For 15 phosphorus-doped crystals I calculated the change in volume per atom, distance to the site's neighbours, maximum gap near the Fermi level and substitution energy with r2SCAN+D3(BJ) in VASP 6.6.1. The results are in the table that follows.

```json
[
  {"crystal": "GaTe", "crystal structure": "P6_3/mmc", "defect": "P-doped, cell of 32 atoms", "change in volume (%)": -3.11, "mean distance to neighbours (Å)": 2.351, "max. gap near the Fermi level (eV)": 0.229, "substitution energy (eV)": 0.93},
  {"crystal": "Sn4Se7S", "crystal structure": "Pm", "defect": "P-doped, cell of 24 atoms", "change in volume (%)": -2.86, "mean distance to neighbours (Å)": 2.589, "max. gap near the Fermi level (eV)": 0.524, "substitution energy (eV)": 2.09},
  {"crystal": "PtSn2S6", "crystal structure": "C2/m", "defect": "P-doped, cell of 27 atoms", "change in volume (%)": -2.15, "mean distance to neighbours (Å)": 2.490, "max. gap near the Fermi level (eV)": 0.984, "substitution energy (eV)": 2.05},
  {"crystal": "ZrHf3Se8", "crystal structure": "P2/m", "defect": "P-doped, cell of 24 atoms", "change in volume (%)": -1.90, "mean distance to neighbours (Å)": 2.525, "max. gap near the Fermi level (eV)": 0.570, "substitution energy (eV)": 2.20},
  {"crystal": "WMo3Se4S4", "crystal structure": "R3m", "defect": "P-doped, cell of 24 atoms", "change in volume (%)": -1.88, "mean distance to neighbours (Å)": 2.405, "max. gap near the Fermi level (eV)": 0.494, "substitution energy (eV)": 1.28},
  {"crystal": "BiSbTeSe2", "crystal structure": "Cm", "defect": "P-doped, cell of 30 atoms", "change in volume (%)": -1.85, "mean distance to neighbours (Å)": 2.689, "max. gap near the Fermi level (eV)": 0.544, "substitution energy (eV)": 1.51},
  {"crystal": "Sb4Te5Se", "crystal structure": "R3m", "defect": "P-doped, cell of 40 atoms", "change in volume (%)": -1.73, "mean distance to neighbours (Å)": 2.669, "max. gap near the Fermi level (eV)": 0.309, "substitution energy (eV)": 1.14},
  {"crystal": "Mo2TeSeS2", "crystal structure": "P3m1", "defect": "P-doped, cell of 24 atoms", "change in volume (%)": -1.54, "mean distance to neighbours (Å)": 2.437, "max. gap near the Fermi level (eV)": 0.335, "substitution energy (eV)": 1.12},
  {"crystal": "HfS2", "crystal structure": "CdI2 type", "defect": "P-doped, cell of 27 atoms", "change in volume (%)": -1.46, "mean distance to neighbours (Å)": 2.552, "max. gap near the Fermi level (eV)": 0.979, "substitution energy (eV)": 3.07},
  {"crystal": "HfSeS", "crystal structure": "P3m1", "defect": "P-doped, cell of 27 atoms", "change in volume (%)": -1.43, "mean distance to neighbours (Å)": 2.533, "max. gap near the Fermi level (eV)": 0.935, "substitution energy (eV)": 2.47},
  {"crystal": "WMoS4", "crystal structure": "R3m", "defect": "P-doped, cell of 24 atoms", "change in volume (%)": -1.30, "mean distance to neighbours (Å)": 2.402, "max. gap near the Fermi level (eV)": 0.653, "substitution energy (eV)": 1.83},
  {"crystal": "W2SeS3", "crystal structure": "P3m1", "defect": "P-doped, cell of 24 atoms", "change in volume (%)": -1.21, "mean distance to neighbours (Å)": 2.404, "max. gap near the Fermi level (eV)": 0.580, "substitution energy (eV)": 1.33},
  {"crystal": "HfPtSe2S2", "crystal structure": "Pm", "defect": "P-doped, cell of 24 atoms", "change in volume (%)": -0.99, "mean distance to neighbours (Å)": 2.567, "max. gap near the Fermi level (eV)": 0.467, "substitution energy (eV)": 1.94},
  {"crystal": "Sb2Se3", "crystal structure": "Pnma", "defect": "P-doped, cell of 40 atoms", "change in volume (%)": -0.83, "mean distance to neighbours (Å)": 2.594, "max. gap near the Fermi level (eV)": 0.920, "substitution energy (eV)": 1.58},
  {"crystal": "GaS", "crystal structure": "P6_3/mmc", "defect": "P-doped, cell of 32 atoms", "change in volume (%)": -0.20, "mean distance to neighbours (Å)": 2.286, "max. gap near the Fermi level (eV)": 1.334, "substitution energy (eV)": 2.07}
]
```

I see a tendency for the substitution energy to follow the maximum gap near the Fermi level: where the maximum gap near the Fermi level is larger, the substitution energy is mostly higher too. Not every crystal fits. Compared with P-doped Sn4Se7S, P-doped Sb2Se3 has a larger maximum gap near the Fermi level (0.920 eV versus 0.524 eV) but a lower substitution energy (1.58 eV versus 2.09 eV). I split the table into the 4 crystals that contain hafnium and the remainder. The mean substitution energy is 2.42 eV in the first group and 1.54 eV in the second. The defects are neutral, and their energies are for atoms exchanged with the pure elements.